Shortest interatomic distance and volume per atom across crystals of space group Pnma

We now look at 15 crystals of space group Pnma. Their shortest interatomic distance and volume per atom, as given below, come from PBEsol calculations carried out in the unnamed plane-wave code. The mean atomic mass follows from the formula and does not depend on the calculations.

| crystal | shortest distance (Å) | volume per atom (Å³) | mean atomic mass (u) |
|---|---|---|---|
| SiC | 1.83 | 11.8 | 20.05 |
| Nb2C | 2.17 | 13.8 | 65.94 |
| MnNiGe | 2.29 | 12.4 | 62.09 |
| PbF2 | 2.41 | 15.8 | 81.73 |
| Rh2Ge | 2.47 | 13.7 | 92.82 |
| HfSi | 2.45 | 16.7 | 103.29 |
| IrGe | 2.48 | 15.4 | 132.43 |
| CoP | 2.18 | 11.1 | 44.95 |
| Ru2Si | 2.43 | 12.9 | 76.74 |
| ZrRuP | 2.39 | 15.0 | 74.42 |
| Fe3B | 2.03 | 9.2 | 44.59 |
| RhSi | 2.41 | 13.5 | 65.50 |
| SbSI | 2.50 | 29.0 | 93.57 |
| PbO2 | 2.21 | 13.4 | 79.73 |
| WP | 2.46 | 14.3 | 107.41 |

The largest shortest interatomic distance in the table belongs to SbSI (2.50 Å). The smallest shortest interatomic distance belongs to SiC (1.83 Å). Crystals with a higher mean atomic mass mostly have a larger shortest interatomic distance as well, although this is a tendency rather than a strict rule. Not every pair follows this. Although PbO2 has a higher mean atomic mass than RhSi (79.73 u against 65.50 u), its shortest interatomic distance is smaller (2.21 Å against 2.41 Å).